UPET 0.3.1 calculations with PET-OMat-S give the volume per atom, bulk modulus and minimum optical phonon frequency listed here for 16 crystals of space group Amm2.

```
crystal,volume per atom (Å³),bulk modulus (GPa),min. optical phonon at Γ (cm⁻¹)
Al4SbAsP2,23.7,67,52.8
Cu2AgSn,16.3,93,47.9
Fe2CoNi8Pt,11.4,190,86.5
HfTa3CN3,11.2,296,99.0
Hf3CoNi2P3,13.9,179,100.1
MnCoB2,8.0,246,226.2
Cd3CoS4,24.0,57,45.2
Pd5PtSi2Ge,15.0,160,54.8
CoRu5Si2Ge,13.4,231,89.7
Fe3CoCuPd,12.3,145,132.9
TiTaNb2Rh4,15.8,210,94.5
VWSi4,13.4,182,125.0
Co5RhW2,12.1,256,101.7
Ti3VW2N6,9.6,298,136.0
VW2CN2,9.9,349,124.8
Co9Pd,11.3,158,128.3
```

Of all crystals here, VW2CN2 has the highest bulk modulus and Cd3CoS4 the lowest. The volume per atom and the bulk modulus tend to move in opposite directions: a larger volume per atom mostly comes with a lower bulk modulus. TiTaNb2Rh4 does not fit this trend. Its volume per atom is larger than that of Fe3CoCuPd (15.8 Å³ against 12.3 Å³), yet its bulk modulus is higher (210 GPa against 145 GPa). For HfTa3CN3 and Co9Pd the volume per atom is close, 11.2 Å³ and 11.3 Å³, while the bulk modulus is clearly apart, 296 GPa and 158 GPa. Mean bulk modulus: 314 GPa for the 3 crystals that contain nitrogen, 167 GPa for the rest.